Here are the mean nearest-neighbour distance and work function of 10 films with (110) faces, as obtained from PBEsol calculations with GPAW 26.7.0.

| crystal | crystal structure | film | mean nearest-neighbour distance (Å) | work function (eV) |
|---|---|---|---|---|
| YAuSn(110) | half-Heusler | 7.0 Å | 2.84 | 4.13 |
| KIn3(110) | Fm-3m | 8.0 Å | 3.23 | 2.97 |
| Zn2PdPt(110) | Cmcm | 10.4 Å | 2.56 | 4.83 |
| Al2AsN(110) | – | 8 Å, N at the surface | 2.06 | 4.90 |
| K5Cd2Hg8(110) | – | 11 Å, Cd at the surface | 3.14 | 2.91 |
| CaCd3Ag2Au6(110) | – | 7 Å, Ag at the surface | 2.83 | 4.53 |
| WMo(110) | Cmme | 9.0 Å | 2.58 | 4.19 |
| ScAg(110) | – | 10 Å, Sc at the surface | 2.83 | 3.66 |
| W(110) | bcc | 13.4 Å | 2.69 | 4.94 |
| Al4RuOs(110) | C2/m | 8.8 Å | 2.54 | 4.37 |

The work function ranges from 2.91 eV for K5Cd2Hg8(110) up to 4.94 eV for W(110). There is a tendency for the mean nearest-neighbour distance to be smaller where the work function is larger. The trend breaks for W(110) and Al4RuOs(110). Although W(110) has the larger work function of the two (4.94 eV and 4.37 eV), its mean nearest-neighbour distance is larger, at 2.69 Å against 2.54 Å. CaCd3Ag2Au6(110) and WMo(110) are another exception: CaCd3Ag2Au6(110) has the larger work function (4.53 eV against 4.19 eV), yet its mean nearest-neighbour distance is larger, at 2.83 Å compared with 2.58 Å for WMo(110). A close match in work function does not mean a close mean nearest-neighbour distance. Al2AsN(110) and W(110) have 4.90 eV and 4.94 eV, but 2.06 Å and 2.69 Å.